### Table of electron affinity, minimum direct gap and ionisation energy for films that contain carbon

The table lists electron affinity, minimum direct gap and ionisation energy for 11 films that contain carbon, calculated with r2SCAN in VASP 6.6.1. Geometries come from an earlier relaxation with PBE.

| crystal | crystal structure | film | electron affinity (eV) | minimum direct gap (eV) | ionisation energy (eV) |
|---|---|---|---|---|---|
| TaSiC2(11-20) | R3m | 6.4 Å | 4.04 | 0.528 | 4.3 |
| WSiC2(11-20) | R3m | 6.2 Å | 4.57 | 0.414 | 4.7 |
| Al4C3(11-20) | R-3m | 8.4 Å | 3.69 | 1.422 | 4.9 |
| Si4GeC3(010) | Cm | 8.1 Å | 4.24 | 0.987 | 4.9 |
| In2TeC(11-20) | R3m | 8.0 Å | 4.23 | 0.865 | 5.0 |
| Al2CS(11-20) | P3m1 | 6.9 Å | 3.15 | 1.937 | 5.0 |
| Si3SnC4(11-20) | R3m | 8.1 Å | 4.85 | 0.417 | 5.1 |
| SiC(10-10) | wurtzite | 10.7 Å, H-capped | 1.98 | 3.452 | 5.1 |
| KCaCO3F(11-20) | P-6m2 | 7.7 Å | 1.49 | 4.523 | 6.0 |
| Li2CO3(001) | C2/c | 5.8 Å | 0.61 | 5.857 | 6.3 |
| SiCO4(110) | C222_1 | 4.5 Å | 1.86 | 7.265 | 9.0 |

Of all entries, SiCO4(110) has the highest ionisation energy, 9.0 eV, and TaSiC2(11-20) the lowest ionisation energy, 4.3 eV. Crystals with a higher ionisation energy mostly have a larger minimum direct gap, with some exceptions. Compare Si3SnC4(11-20) and Al4C3(11-20). Si3SnC4(11-20) has a higher ionisation energy (5.1 eV vs 4.9 eV), but its minimum direct gap is smaller: 0.417 eV vs 1.422 eV. For the 3 crystals that contain oxygen, mean ionisation energy is 7.1 eV. For all others it is 4.9 eV.